**A table of density, formation energy and maximum atomic spin moment for crystals of space group Fm-3m**

Here we look at 11 crystals of space group Fm-3m. For each one, the table gives the density, formation energy and maximum atomic spin moment, calculated with PBE using GPAW. As a rule, PBE gives slightly larger volumes than measurement does, which makes the densities slightly too low.

```
crystal    density (g/cm³)  formation energy (eV/atom)  max. spin moment of an atom (μB)
TiVCl2F6              3.59                     -2.1057                               2.1
Sr2MnFeO6             5.48                     -2.0642                               3.1
VWCl2F6               4.87                     -1.7396                               2.5
Na6MnCl8              2.19                     -1.7104                               4.4
Tl3RuF6               6.92                     -1.6802                               0.8
CoPb2TeO6             8.83                     -0.9401                               2.5
FeNi6Pt              10.68                     -0.0659                               3.0
Ti3Mo                 6.00                      0.0075                               0.7
Ru3Si                10.07                      0.0422                               1.0
Fe8CN                 7.11                      0.0620                               3.0
FeMo3                 9.65                      0.1337                               2.1
```

The crystal with the highest density is FeNi6Pt (10.68 g/cm³), and the one with the lowest density is Na6MnCl8 (2.19 g/cm³). There is a tendency in the table: where the formation energy is higher, the density is usually higher as well. It is a tendency, not a strict law, so some crystals may not follow it.

One exception is given by Fe8CN and FeNi6Pt, with values of formation energy of 0.0620 eV/atom and -0.0659 eV/atom and values of density of 7.11 g/cm³ and 10.68 g/cm³. Here the crystal with the higher formation energy, Fe8CN, has the lower density. It helps to compare groups. Among the 3 crystals that contain chlorine, the density averages 3.55 g/cm³, whereas the remaining crystals average 8.09 g/cm³. For Na6MnCl8 the formation energy is -1.7104 eV/atom, and for Tl3RuF6 it is -1.6802 eV/atom, which is very close. The density of the two is not close at all: 2.19 g/cm³ compared with 6.92 g/cm³.